The following table gives calculated values of volume per atom, band gap and effective hole mass for 11 crystals of space group P2_1/m. The calculations were carried out in VASP at the r2SCAN+D3(BJ) level. The mean atomic mass in the table is not a result of the calculations but follows directly from the chemical formula.

```
crystal    volume per atom (Å³)  band gap (eV)  mean atomic mass (u)  hole mass (mₑ)
BiSbTe2Se                  32.0            0.4                132.98            0.14
HfSeS                      23.8            1.0                 96.51            0.32
AlB3P2N2                   13.2            1.3                 18.67            0.44
ScSbTe2Se                  30.2            1.0                100.18            0.49
Sb4Te3S3                   29.3            0.6                 96.60            0.54
HfS3                       20.2            1.4                 68.67            0.68
Mo2SeS3                    18.6            0.9                 61.18            0.80
Sb4Se3S3                   26.1            1.0                 82.01            0.83
WMoSe3S                    19.9            1.0                 91.46            0.85
SbPO4                      13.4            4.6                 36.12            0.92
Mo2TeSe2S                  21.5            1.0                 84.92            1.11
```

Within the table, BiSbTe2Se has the largest volume per atom, at 32.0 Å³, while AlB3P2N2 has the smallest, at 13.2 Å³. On the whole, the volume per atom is larger where the mean atomic mass is higher, even if not every pair of crystals follows this pattern. One pair that departs from this trend is WMoSe3S and Sb4Se3S3. Although the mean atomic mass of WMoSe3S is higher (91.46 u compared with 82.01 u), its volume per atom of 19.9 Å³ is smaller than the 26.1 Å³ found for Sb4Se3S3. Splitting the table into the 4 crystals that contain tellurium and the rest, we obtain mean volume per atom values of 28.2 Å³ and 19.3 Å³, respectively.